I calculated the effective electron mass and band gap of 9 crystals that contain lithium with revTPSS in VASP, and the table below lists the results. Before these calculations I relaxed the structures with PBE. Unlike the other columns, the mean atomic mass needs no calculation, since the formula fixes it.

| crystal | structure | mean atomic mass (u) | electron mass (mₑ) | band gap (eV) |
|---|---|---|---|---|
| LiAgBrCl | P4/mmm | 58 | 0.3 | 1.19 |
| Li2SnTeO6 | R3 | 36 | 0.4 | 1.91 |
| Li2PbTeO6 | R3 | 44 | 0.4 | 1.11 |
| Li2CdSiO4 | C222_1 | 27 | 0.5 | 2.92 |
| Li2GeTeO6 | R3 | 31 | 0.5 | 1.93 |
| Li2ZrTeO6 | R3 | 33 | 0.8 | 3.04 |
| KLiTaNbO6 | R3 | 42 | 0.8 | 2.64 |
| NaLiTaNbO6 | R3 | 40 | 1.4 | 3.27 |
| NaLiZrMoO6 | R3 | 31 | 1.6 | 2.55 |

Crystals with a larger effective electron mass mostly have a larger band gap as well, though not without exceptions. Compare NaLiZrMoO6 with Li2ZrTeO6: the first has the larger effective electron mass (1.6 mₑ against 0.8 mₑ) and still the smaller band gap (2.55 eV against 3.04 eV). Of all entries, NaLiZrMoO6 comes out with the largest effective electron mass (1.6 mₑ), while LiAgBrCl has the smallest (0.3 mₑ).